# Crystals that contain nitrogen: calculated maximum zone-centre phonon frequency without LO shift, electron–phonon coupling constant, elastic constant C13 and phonon-limited resistivity at 300 K

This table contains 7 crystals that contain nitrogen. Their maximum zone-centre phonon frequency without LO shift, electron–phonon coupling constant, elastic constant C13 and phonon-limited resistivity at 300 K were computed in the unnamed code with PBEsol.

```
crystal    structure  max. phonon at Γ, no LO shift (cm⁻¹)  electron–phonon coupling λ  C13 (GPa)  resistivity from phonons at 300 K (μΩ cm)
Nb2AlN          R-3m                                 597.8                        0.78     164.89                                      77.16
Ti2SiN      P6_3/mmc                                 604.6                        0.27     134.69                                      11.90
WMoN2           P3m1                                 738.8                        1.28     248.56                                      55.72
Ti2Ta2VN5      P-6m2                                 645.7                        0.49     124.16                                      48.96
Zr2W3N5        P-6m2                                 611.3                        0.45     184.07                                      53.07
TiMo2N        P4/nmm                                 644.7                        0.66     180.94                                      27.24
HfTiCN          P4mm                                 691.5                        0.44     106.25                                      20.31
```

For WMoN2 a maximum zone-centre phonon frequency without LO shift of 738.8 cm⁻¹ was obtained, the highest in the set, and for Nb2AlN one of 597.8 cm⁻¹, the lowest. The electron–phonon coupling constant does not follow the maximum zone-centre phonon frequency without LO shift in any clear way here.